The table lists the maximum shift of a host atom and outward shift of the neighbours of 8 point defects in crystals that contain silicon, calculated with PET-MAD-S 1.6 in UPET.

```
crystal   crystal structure                                             defect  max. shift of a host atom (Å)  mean outward shift of neighbours (Å)
Si7Ge3                   Cm  Ge-on-Si antisite (site 4 of 7), cell of 30 atoms                            0.0                                  0.04
Pt3IrSi4                 Pm         Si vacancy (site 4 of 4), cell of 31 atoms                            0.2                                  0.01
LaRuSi               P4/nmm                       La vacancy, cell of 23 atoms                            0.1                                 -0.02
HfSi2                  Cmcm                       Hf vacancy, cell of 29 atoms                            0.2                                 -0.11
Nb2MoSi6               C222                       Nb vacancy, cell of 35 atoms                            0.1                                 -0.06
Si3Ge2                 Imm2  Ge-on-Si antisite (site 4 of 6), cell of 30 atoms                            0.0                                  0.04
Si2GeC                  R3m   C-on-Si antisite (next to 1 C), cell of 28 atoms                            0.3                                 -0.31
Si5Ge2                  R3m         Ge vacancy (site 2 of 4), cell of 41 atoms                            2.2                                 -0.61
```

Most crystals with a larger maximum shift of a host atom show a smaller outward shift of the neighbours, although the pattern is not strict. The Si vacancy in Pt3IrSi4 has a larger maximum shift of a host atom than the Nb vacancy in Nb2MoSi6 (0.2 Å against 0.1 Å), yet its outward shift of the neighbours is larger: 0.01 Å against -0.06 Å.